**Point defects in crystals that contain germanium and their defect formation energy and gap between filled and empty levels**

Here we have 8 point defects in crystals that contain germanium, and for each one the table lists the defect formation energy and gap between filled and empty levels, which we calculated with PBE in GPAW.

```
crystal     crystal structure                                                                         defect  defect formation energy (eV)  gap between filled and empty levels (eV)
SiGe11                     Cm                            Si-on-Ge antisite (site 11 of 11), cell of 24 atoms                         0.080                                      0.02
Si3Ge3N8                  P-6                                            Si-on-Ge antisite, cell of 28 atoms                        -2.344                                      2.99
Si3Ge2                   Imm2                                     Ge vacancy (site 4 of 4), cell of 29 atoms                         2.981                                      0.00
SiGe3                   P-4m2                                            Ge-on-Si antisite, cell of 32 atoms                         0.011                                      0.17
Si3GeSn2N8                 Pm                                      N vacancy (site 8 of 8), cell of 27 atoms                         4.511                                      0.00
Si7Ge                   I-42m                                     Si vacancy (site 1 of 3), cell of 31 atoms                         3.444                                      0.00
Si2Ge3Sn                 Imm2                                            Si-on-Sn antisite, cell of 30 atoms                        -0.215                                      0.13
Mg4SiGe                  R-3m  Ge-on-Si antisite, +1.6% biaxial strain in the (0001) plane, cell of 24 atoms                        -0.323                                      0.02
```

Now compare defect formation energy with gap between filled and empty levels: crystals with a higher defect formation energy mostly have a smaller gap between filled and empty levels. Not every crystal fits, though. The Ge-on-Si antisite in SiGe3 has a defect formation energy of 0.011 eV against -0.323 eV for the Ge-on-Si antisite in Mg4SiGe, but its gap between filled and empty levels, at 0.17 eV, is larger than the 0.02 eV of the Ge-on-Si antisite in Mg4SiGe. Among these crystals, the N vacancy in Si3GeSn2N8 has the highest defect formation energy, 4.511 eV, while the Si-on-Ge antisite in Si3Ge3N8 has the lowest, -2.344 eV. So the defects are taken as neutral, and each energy refers to atoms being exchanged with the pure elements.